Calculations with vdW-DF-C09 in SIESTA give the electron affinity, band gap and ionisation energy of 6 films that contain silicon, collected in the table. The structures used here were obtained from an earlier relaxation with PBE.

| crystal | crystal structure | film | electron affinity (eV) | band gap (eV) | ionisation energy (eV) |
|---|---|---|---|---|---|
| TiSiC2(11-20) | P3m1 | 8.0 Å | 3.29 | 0.665 | 3.96 |
| Si2GeC(110) | Pmn2_1 | 12.7 Å | 4.47 | 0.218 | 4.68 |
| Mg3Si3Se2O7(001) | – | 7 Å, Se at the surface | 4.02 | 0.958 | 4.98 |
| Mg3Si3S2O7(001) | – | 7 Å, S at the surface | 4.36 | 1.610 | 5.97 |
| MgSiO3(001) | – | 7 Å, O at the surface | 3.54 | 3.205 | 6.75 |
| SiGeO4(001) | P2/c | 9.3 Å | 4.43 | 2.967 | 7.40 |

In most cases, the ionisation energy is higher where the band gap is larger. The trend does not hold for TiSiC2(11-20) and Si2GeC(110). Although the band gap of TiSiC2(11-20) is larger (0.665 eV versus 0.218 eV), its ionisation energy, 3.96 eV, is lower than that of Si2GeC(110), 4.68 eV. The band gap spans from 0.218 eV for Si2GeC(110) to 3.205 eV for MgSiO3(001).